For 10 crystals that contain niobium, the shear modulus, minimum optical phonon frequency and mean nearest-neighbour distance given here were calculated with PET-MAD-S 1.6, using UPET.

```
crystal            shear modulus (GPa)  min. optical phonon at Γ (cm⁻¹)  mean nearest-neighbour distance (Å)
HfNbCN (P-6m2)                     102                              171                                2.152
Ta2Nb2MoC5 (R-3m)                  129                               75                                2.219
HfNb2MoC4 (C2/m)                   158                               76                                2.225
NbS (NiAs type)                     90                              141                                2.530
NbW3 (Ama2)                        105                              101                                2.624
TaNbAl4 (P2)                        31                               50                                2.698
Nb2WMo2 (C2/m)                      73                              119                                2.731
NbW2Mo2 (Fmmm)                      94                               66                                2.732
Nb2WMo (Cmmm)                       64                               84                                2.787
Nb3W (Fm-3m)                        29                              125                                2.836
```

Crystals with a larger mean nearest-neighbour distance mostly have a lower shear modulus. HfNb2MoC4 goes against this trend. Its mean nearest-neighbour distance is larger than that of HfNbCN, 2.225 Å against 2.152 Å. Yet its shear modulus is higher, 158 GPa against 102 GPa. For the 3 crystals in the table that contain carbon, the mean shear modulus comes to 130 GPa. The remaining crystals have a mean of 69 GPa. At 158 GPa, the shear modulus of HfNb2MoC4 is the highest listed here. The lowest value, 29 GPa, is that of Nb3W.